Here are 12 crystals of space group Amm2 that contain arsenic with their mean nearest-neighbour distance, density, maximum zone-centre phonon frequency without LO shift and minimum optical phonon frequency. The values come from SevenNet-l3i5 calculations run in SevenNet.

| crystal | mean nearest-neighbour distance (Å) | density (g/cm³) | max. phonon at Γ, no LO shift (cm⁻¹) | min. optical phonon at Γ (cm⁻¹) |
|---|---|---|---|---|
| MnCu7As4 | 2.501 | 7.609 | 220.9 | 44 |
| Ga4Bi3As | 2.644 | 6.569 | 195.0 | 29 |
| In3AuAs3P | 2.556 | 5.989 | 286.3 | 26 |
| Ga4Sb3As | 2.580 | 5.354 | 195.6 | 44 |
| Ga4SbAs3 | 2.510 | 5.154 | 214.9 | 58 |
| In4AsP3 | 2.591 | 4.787 | 322.1 | 56 |
| Ba2AlAs | 3.094 | 4.494 | 210.1 | 58 |
| Ga4AsP3 | 2.392 | 4.328 | 340.1 | 72 |
| Al4SbAs3 | 2.524 | 3.703 | 345.7 | 65 |
| B4AsP3 | 1.979 | 3.556 | 681.2 | 136 |
| Al4As3P | 2.431 | 3.322 | 390.1 | 75 |
| Al4AsP3 | 2.390 | 2.676 | 403.5 | 86 |

Crystals with a higher maximum zone-centre phonon frequency without LO shift mostly have a smaller mean nearest-neighbour distance, though not in every case. In4AsP3 and Ga4SbAs3 go against this. In4AsP3 has the higher maximum zone-centre phonon frequency without LO shift of the two (322.1 cm⁻¹ against 214.9 cm⁻¹), yet its mean nearest-neighbour distance is larger: 2.591 Å against 2.510 Å. A further exception: Al4SbAs3 has a higher maximum zone-centre phonon frequency without LO shift than MnCu7As4 (345.7 cm⁻¹ and 220.9 cm⁻¹), and still its mean nearest-neighbour distance of 2.524 Å is larger than the 2.501 Å of MnCu7As4. Of all the crystals here, B4AsP3 has the smallest mean nearest-neighbour distance, 1.979 Å, and Ba2AlAs the largest, 3.094 Å.